# Calculated band gaps for crystals that contain oxygen

The band gaps shown for these 10 crystals that contain oxygen come from TPSS calculations run in VASP. The crystal structures were relaxed with PBEsol beforehand. The mean atomic mass is not a calculated result but follows from the formula.

\begin{tabular}{lrrr}
\hline
crystal & structure & mean atomic mass (u) & band gap (eV) \\
\hline
SiO2 & P3\_121 & 20.03 & 6.1 \\
HfSiO4 & P-6m2 & 45.10 & 5.2 \\
GeO2 & P3\_221 & 34.88 & 3.6 \\
VInO4 & Cmcm & 38.29 & 3.2 \\
SnO2 & P3\_221 & 50.24 & 2.0 \\
PdSeO4 & C2/c & 41.56 & 1.5 \\
NbSbO4 & Cmmm & 46.44 & 0.4 \\
SrRuO3 & cubic perovskite & 47.34 & 0.0 \\
Hf2VWO8 & C222 & 59.98 & 0.0 \\
TiTaPb2O6 & P4/mmm & 73.92 & 0.0 \\
\hline
\end{tabular}

In most cases, a crystal with a larger band gap has a lower mean atomic mass. HfSiO4 has a larger band gap than VInO4 (5.2 eV against 3.2 eV). Its mean atomic mass, at 45.10 u, is nevertheless higher than the 38.29 u of VInO4.